## Table of Poisson's ratio, transverse speed of sound and minimum optical phonon frequency for crystals of space group P-3m1 that contain oxygen

Below are the Poisson's ratio, transverse speed of sound and minimum optical phonon frequency of 16 crystals of space group P-3m1 that contain oxygen. These were computed, not measured. We used PBEsol as run in VASP. The mean atomic mass came from the formula alone, not from the calculations.

| crystal | Poisson's ratio | transverse speed of sound (km/s) | min. optical phonon at Γ (cm⁻¹) | mean atomic mass (u) |
|---|---|---|---|---|
| LuScAl2O6 | 0.2874 | 4.171 | 102.40 | 37 |
| Y2SO2 | 0.2687 | 3.730 | 140.70 | 48 |
| LuYO3 | 0.3535 | 2.528 | 68.39 | 62 |
| BaSr2Ti3O9 | 0.2382 | 4.593 | -101.86 | 40 |
| Ca2MgO3 | 0.2353 | 4.830 | 163.88 | 25 |
| La2O3 | 0.3411 | 2.549 | 103.92 | 65 |
| Ti2O3 | 0.2452 | 2.917 | 129.65 | 29 |
| LuGa2InO6 | 0.3148 | 3.244 | 77.94 | 53 |
| GaCu2BiO4 | 0.3951 | 1.905 | 30.41 | 59 |
| ZrPb2O6 | 0.3272 | 2.571 | 78.56 | 67 |
| ScIn2Cu3O6 | 0.3691 | 2.613 | 26.40 | 47 |
| CsMo2BiO8 | 0.3075 | 1.547 | 23.54 | 55 |
| Gd2O3 | 0.3489 | 2.372 | 102.53 | 72 |
| Ce2SnO6 | 0.3384 | 3.090 | 98.02 | 55 |
| YbYAl2O6 | 0.2929 | 3.913 | 96.58 | 41 |
| Sr2CaO3 | 0.2359 | 3.720 | 99.19 | 44 |

A higher transverse speed of sound generally went with a lower Poisson's ratio. This was a tendency, not a strict rule. An exception appeared with ScIn2Cu3O6. Its transverse speed of sound of 2.613 km/s exceeded the 1.547 km/s of CsMo2BiO8. Its Poisson's ratio of 0.3691 was nonetheless higher than that of CsMo2BiO8, which was 0.3075. GaCu2BiO4 had the highest Poisson's ratio in the table, 0.3951. Ca2MgO3 had the lowest, 0.2353.

The table listed imaginary frequencies as negative numbers. So each negative entry pointed to an instability. The structure was not stable in this form.